Work function and density of states near the Fermi level for a set of films that contain strontium

Below are work function and density of states near the Fermi level for 11 films that contain strontium. These are calculated values, obtained with LDA in VASP. The crystal structures were relaxed beforehand with PBEsol.

\begin{tabular}{lrrrr}
\hline
crystal & crystal structure & film & work function (eV) & DOS within 0.2 eV of the Fermi level (states/eV per atom) \\
\hline
SrCo2P2(101) & I4/mmm & 10.6 Å & 4.639 & 0.67 \\
SrNi2As2(101) & – & 8 Å, As at the surface & 4.628 & 0.60 \\
SrNi2SbAs(101) & – & 8 Å, Sb at the surface & 4.626 & 0.76 \\
SrNi2GeAs(101) & – & 8 Å, Ge at the surface & 4.584 & 0.45 \\
SrRu2As2(100) & I4/mmm & 4.2 Å & 4.579 & 0.85 \\
SrAg2As2(100) & P4/nmm & 4.4 Å & 4.293 & 0.50 \\
SrPtGe3(100) & I4mm & 4.5 Å & 4.284 & 0.69 \\
SrNiCuAs2(100) & I-4m2 & 6.2 Å & 3.968 & 0.56 \\
SrAl2(11-20) & P6/mmm & 13.9 Å & 3.893 & 0.77 \\
BaSrSi4(100) & I-4m2 & 9.0 Å & 3.204 & 0.40 \\
Sr2N(11-20) & R-3m & 5.7 Å & 2.479 & 0.63 \\
\hline
\end{tabular}

The highest density of states near the Fermi level is found for SrRu2As2(100), with 0.85 states/eV per atom. The lowest is found for BaSrSi4(100), with 0.40 states/eV per atom. In this table the density of states near the Fermi level and the work function show no clear relation.